Calculations with LDA in SIESTA gave the effective electron mass, effective hole mass and lattice parameter a of the 12 crystals of space group P3m1 that contain tellurium listed here.

| crystal | electron mass (mₑ) | hole mass (mₑ) | a (Å) |
|---|---|---|---|
| Zn4Te2SeS | 0.105 | 0.231 | 4.08 |
| W4TeSe5S2 | 0.408 | 1.141 | 3.26 |
| Mg3Te2Se | 0.186 | 0.439 | 4.42 |
| Zn4TeSe2S | 0.108 | 0.259 | 4.00 |
| MgCdTe2 | 0.109 | 0.289 | 4.55 |
| W3MoTe2Se6 | 0.534 | 0.869 | 3.33 |
| Mg3TeSeS | 0.204 | 0.450 | 4.23 |
| Mo2TeSe3 | 0.526 | 1.115 | 3.33 |
| MgCdHgTe3 | 0.045 | 0.121 | 4.56 |
| MgZnTe2 | 0.117 | 0.303 | 4.39 |
| Zn3Cd3Te5Se | 0.067 | 0.167 | 4.36 |
| Mg5HgTe3S3 | 0.166 | 0.447 | 4.29 |

Of the crystals listed, MgCdHgTe3 had the largest lattice parameter a, 4.56 Å, and W4TeSe5S2 had the smallest lattice parameter a, 3.26 Å. The table showed a tendency for crystals of larger effective hole mass to have a smaller lattice parameter a. Compared with Zn4Te2SeS, Mg3Te2Se had a larger effective hole mass, 0.439 mₑ against 0.231 mₑ, but a larger lattice parameter a, 4.42 Å against 4.08 Å, contrary to the tendency. Another exception was found for MgCdTe2 and Zn3Cd3Te5Se. Although MgCdTe2 had the larger effective hole mass, at 0.289 mₑ compared with 0.167 mₑ for Zn3Cd3Te5Se, its lattice parameter a (4.55 Å) was larger than that of Zn3Cd3Te5Se (4.36 Å). The 6 crystals that contain magnesium had a mean lattice parameter a of 4.41 Å, the others a mean of 3.73 Å.